### Crystals of space group I-42d: mean nearest-neighbour distance and elastic constant C44

Below are 12 crystals of space group I-42d with their mean nearest-neighbour distance and elastic constant C44. All values come from PET-MAD-S 1.6 calculations run in UPET 0.3.1.

\begin{tabular}{lrr}
\hline
crystal & mean nearest-neighbour distance (Å) & C44 (GPa) \\
\hline
TiSn2N4 & 1.961 & 72.90 \\
SiSnC2 & 1.976 & 180.71 \\
BSi2As & 2.116 & 96.38 \\
SiSnP2 & 2.394 & 21.34 \\
CdSiAs2 & 2.438 & 45.91 \\
ZnGeAs2 & 2.448 & 51.20 \\
GeSnP2 & 2.455 & 18.43 \\
ScAgS2 & 2.477 & 9.80 \\
CdGeAs2 & 2.498 & 38.99 \\
CdSnAs2 & 2.637 & 30.52 \\
TlAgSe2 & 2.650 & 17.56 \\
CdPbAs2 & 2.667 & 27.10 \\
\hline
\end{tabular}

Across the table the elastic constant C44 ranges from 9.80 GPa for ScAgS2 to 180.71 GPa for SiSnC2. The mean nearest-neighbour distance and the elastic constant C44 tend to move in opposite directions: where the mean nearest-neighbour distance is larger, the elastic constant C44 is usually lower. Compare CdPbAs2 and ScAgS2: the mean nearest-neighbour distance of CdPbAs2 is larger (2.667 Å against 2.477 Å), while its elastic constant C44 of 27.10 GPa is higher than the 9.80 GPa of ScAgS2. A further case is CdGeAs2 against SiSnP2: mean nearest-neighbour distance of 2.498 Å for CdGeAs2 and 2.394 Å for SiSnP2, so CdGeAs2 has the larger mean nearest-neighbour distance, whereas the elastic constant C44 of CdGeAs2 is higher (38.99 GPa against 21.34 GPa).